### Crystals that contain strontium: effective electron mass and minimum direct gap

Below are 11 crystals that contain strontium. For each, the effective electron mass and minimum direct gap are given. The values come from LDA calculations in FLEUR MaX-R8.1. A relaxation with r2SCAN preceded these calculations.

```json
[
  {"crystal": "Sr2SiO4 (I4/mmm)", "electron mass (mₑ)": 0.534, "minimum direct gap (eV)": 4.47},
  {"crystal": "Sr3ZnO4 (Cmmm)", "electron mass (mₑ)": 0.289, "minimum direct gap (eV)": 1.80},
  {"crystal": "SrO (rock salt)", "electron mass (mₑ)": 0.506, "minimum direct gap (eV)": 3.25},
  {"crystal": "Sr2ScNbO6 (Fm-3m)", "electron mass (mₑ)": 0.569, "minimum direct gap (eV)": 2.71},
  {"crystal": "SrPH (R3m)", "electron mass (mₑ)": 0.382, "minimum direct gap (eV)": 1.58},
  {"crystal": "BaSrCu2S2F2 (P4mm)", "electron mass (mₑ)": 0.308, "minimum direct gap (eV)": 1.47},
  {"crystal": "SrS (rock salt)", "electron mass (mₑ)": 0.409, "minimum direct gap (eV)": 2.77},
  {"crystal": "BaSrSn (half-Heusler)", "electron mass (mₑ)": 1.116, "minimum direct gap (eV)": 0.30},
  {"crystal": "Sr2NCl (R-3m)", "electron mass (mₑ)": 0.540, "minimum direct gap (eV)": 1.78},
  {"crystal": "SrAg2S2 (P-3m1)", "electron mass (mₑ)": 0.121, "minimum direct gap (eV)": 0.59},
  {"crystal": "SrTiO3 (cubic perovskite)", "electron mass (mₑ)": 0.537, "minimum direct gap (eV)": 2.13}
]
```

The effective electron mass is largest for BaSrSn, 1.116 mₑ, and smallest for SrAg2S2, 0.121 mₑ. Sorting by minimum direct gap gives no clear order in the effective electron mass. The mean effective electron mass is 0.279 mₑ for the 3 crystals that contain sulfur, and 0.559 mₑ for the rest.